## Longitudinal speed of sound and maximum zone-centre phonon frequency without LO shift of crystals that contain tin

The table lists the longitudinal speed of sound and maximum zone-centre phonon frequency without LO shift of 11 crystals that contain tin, calculated with PET-OMAD-S in UPET.

| crystal | longitudinal speed of sound (km/s) | max. phonon at Γ, no LO shift (cm⁻¹) |
|---|---|---|
| Sr2Sn (Pnma) | 3.16 | 138.8 |
| LaSn3 (Cu3Au type) | 3.23 | 139.3 |
| In3Ag3SnSb (Pm) | 2.99 | 154.7 |
| CuAgSn (I4/mmm) | 3.34 | 182.0 |
| PtSn (NiAs type) | 3.87 | 187.0 |
| Cu2AgSn (P2_1/m) | 3.89 | 193.4 |
| HfNiSn (half-Heusler) | 4.49 | 222.6 |
| V2Sn (I4/mmm) | 5.51 | 273.3 |
| ZrPtSn2S8 (C2/m) | 3.76 | 322.5 |
| Mg2GeSnP4 (I-4) | 5.51 | 370.1 |
| SiGe4SnN8 (R3m) | 8.30 | 905.2 |

For most crystals in the table, a higher maximum zone-centre phonon frequency without LO shift is accompanied by a higher longitudinal speed of sound. An exception to this tendency is ZrPtSn2S8: its maximum zone-centre phonon frequency without LO shift is higher than that of Cu2AgSn (322.5 cm⁻¹ against 193.4 cm⁻¹), yet its longitudinal speed of sound is lower (3.76 km/s against 3.89 km/s).